Crystals that contain strontium: band gaps

Below you'll find the band gaps of 11 crystals that contain strontium. Everything was calculated in the unnamed code at the B3LYP level. The atomic positions and cells were relaxed with r2SCAN first. Just to be clear, the mean atomic mass comes from the formula, not from the calculations.

```
crystal	band gap (eV)	mean atomic mass (u)
Sr2NbAlO6 (P4/mmm)	2.13	39.1
Sr2ZrTiO6 (I4/m)	4.52	41.0
Sr3Zr2SnO9 (Cmmm)	5.82	47.2
Sr2HfTiO6 (P4/mmm)	3.65	49.8
BaSr2Zr2SnO9 (Cmmm)	5.73	50.5
Sr2HfGeO6 (Fm-3m)	6.79	52.2
Ba2SrZr2SnO9 (Cmmm)	5.63	53.8
Sr2ZrHfO6 (Fm-3m)	5.46	54.1
Sr2HfSnO6 (Fm-3m)	6.16	56.8
Sr2HfPbO6 (Fm-3m)	4.56	65.7
SrSnS2 (P2_1/c)	2.40	67.6
```

Sorting by mean atomic mass doesn't put band gap in any recognisable order here. The range of band gap runs from 2.13 eV for Sr2NbAlO6 up to 6.79 eV for Sr2HfGeO6. Sr2HfTiO6 and BaSr2Zr2SnO9 show that matching mean atomic mass doesn't mean matching band gap: 49.8 u and 50.5 u for mean atomic mass, but 3.65 eV and 5.73 eV for band gap.